# Computed values of longitudinal speed of sound, density of states near the Fermi level and lattice parameter a for crystals with the rock-salt structure

This table records the longitudinal speed of sound, density of states near the Fermi level and lattice parameter a calculated for 8 crystals with the rock-salt structure. GPAW was used with PBEsol throughout.

```
crystal,longitudinal speed of sound (km/s),DOS within 0.2 eV of the Fermi level (states/eV per atom),a (Å)
HgSe,3.20,0.495,5.68
HgS,3.43,0.434,5.47
LuS,4.43,0.411,5.31
MnS,5.03,0.630,4.95
ZrAs,5.60,0.491,5.40
ZrP,6.79,0.457,5.23
ZrN,8.08,0.324,4.54
ScN,10.02,0.029,4.46
```

In most cases, a larger lattice parameter a went with a lower longitudinal speed of sound. The tendency did not hold for ZrAs and LuS. ZrAs had a lattice parameter a of 5.40 Å and a longitudinal speed of sound of 5.60 km/s, while LuS had 5.31 Å and 4.43 km/s, so the larger lattice parameter a came with the higher longitudinal speed of sound.